Table of transverse speed of sound, longitudinal speed of sound and Poisson's ratio: crystals of four elements

The table below lists the transverse speed of sound, longitudinal speed of sound and Poisson's ratio of 20 crystals of four elements, as calculated with MACE-MPA-0 in MACE 0.3.16.

| crystal | structure | transverse speed of sound (km/s) | longitudinal speed of sound (km/s) | Poisson's ratio |
|---|---|---|---|---|
| ZrHf2TaO8 | Pmm2 | 2.097 | 5.448 | 0.413 |
| Sr2HfTaO6 | C2/m | 2.501 | 5.372 | 0.362 |
| Zr2Hf3CN4 | Immm | 3.808 | 6.698 | 0.261 |
| MnFeNiPt | P4mm | 2.667 | 5.018 | 0.303 |
| MgZnBi4O12 | Pm | 2.510 | 4.415 | 0.261 |
| NiCuPdSn | Pmmm | 2.346 | 4.585 | 0.323 |
| In4Sb2AsP | Cm | 1.867 | 3.671 | 0.326 |
| Fe5Co2NiPt2 | P2/m | 2.499 | 5.008 | 0.334 |
| Sc3AlGaN5 | Cm | 4.905 | 8.560 | 0.256 |
| Cd6TeSe4S | Cm | 1.615 | 3.333 | 0.346 |
| ScAlGa2O6 | R3 | 4.096 | 7.683 | 0.301 |
| Li2ZnSnS4 | I-4 | 2.533 | 4.549 | 0.275 |
| Ga3BAs3N | Cm | 2.162 | 4.185 | 0.318 |
| La8Se3S5O4 | P1 | 2.332 | 4.445 | 0.310 |
| Rb2TaNbO6 | P4/mmm | 4.142 | 6.969 | 0.227 |
| Hf8B3NO4 | R-3m | 2.587 | 4.671 | 0.279 |
| LiSn2SbO6 | R3 | 2.618 | 4.865 | 0.296 |
| Ga2In4As5P | Cm | 2.201 | 4.197 | 0.310 |
| HfNbW2C4 | Pmm2 | 3.070 | 6.220 | 0.339 |
| ZnBeSn2As4 | I-42m | 2.334 | 4.433 | 0.308 |

By and large, transverse speed of sound and longitudinal speed of sound rise together in this table, with a higher transverse speed of sound usually meaning a higher longitudinal speed of sound. The tendency has exceptions. One is MgZnBi4O12, which has a higher transverse speed of sound than ZrHf2TaO8 (2.510 km/s against 2.097 km/s) but a longitudinal speed of sound of 4.415 km/s, lower than the 5.448 km/s of ZrHf2TaO8. The mean longitudinal speed of sound is 4.122 km/s for the 4 crystals that contain arsenic and 5.490 km/s for the rest of the table. The highest longitudinal speed of sound in the table belongs to Sc3AlGaN5, at 8.560 km/s, and the lowest to Cd6TeSe4S, at 3.333 km/s.